# A survey of lattice parameter a and density of states near the Fermi level in crystals with the fcc structure

For 17 crystals with the fcc structure, we collect here the lattice parameter a and density of states near the Fermi level as calculated with SCAN using GPAW.

```
crystal  a (Å)  DOS within 0.2 eV of the Fermi level (states/eV per atom)
Ag        4.09                                                      0.257
Au        4.11                                                      0.276
Cu        3.57                                                      0.284
Al        4.01                                                      0.372
In        4.70                                                      0.439
Li        4.37                                                      0.470
Tl        4.89                                                      0.592
Co        3.51                                                      0.593
Sb        4.74                                                      0.675
Ir        3.81                                                      0.776
Ru        3.78                                                      1.005
Rh        3.80                                                      1.210
Hf        4.43                                                      1.378
Zr        4.52                                                      1.437
Ti        4.10                                                      1.581
Pt        3.91                                                      1.604
Y         5.08                                                      1.644
```

No obvious connection between the lattice parameter a and the density of states near the Fermi level emerges from these values.